For 8 crystals that contain tungsten, the table gives elastic constant C13, bulk modulus and elastic constant C11 as calculated with MACE-MPA-0 in MACE 0.3.16.

| crystal | structure | C13 (GPa) | bulk modulus (GPa) | C11 (GPa) |
|---|---|---|---|---|
| HfNbWC3 | P3m1 | 246.2 | 333.6 | 547.48 |
| TaW2Mo | P4/mmm | 223.4 | 332.4 | 492.89 |
| ZrTiWN3 | P3m1 | 222.8 | 265.1 | 361.94 |
| HfVWC2 | R3m | 190.0 | 260.1 | 418.12 |
| TiCo2W | P4/mmm | 185.8 | 220.6 | 355.42 |
| W2P3 | P-6m2 | 176.2 | 225.4 | 310.16 |
| Mn2W | P6_3/mmc | 168.9 | 227.1 | 344.30 |
| WB2 | P6/mmm | 143.0 | 259.3 | 544.19 |

A tendency is clear: where the bulk modulus is higher, the elastic constant C11 is mostly higher too. Compare ZrTiWN3 with WB2: ZrTiWN3 has the higher bulk modulus, 265.1 GPa against 259.3 GPa, and still its elastic constant C11 (361.94 GPa) is lower than that of WB2 (544.19 GPa). Looking at the elastic constant C11 alone, the range runs from 310.16 GPa for W2P3 to 547.48 GPa for HfNbWC3.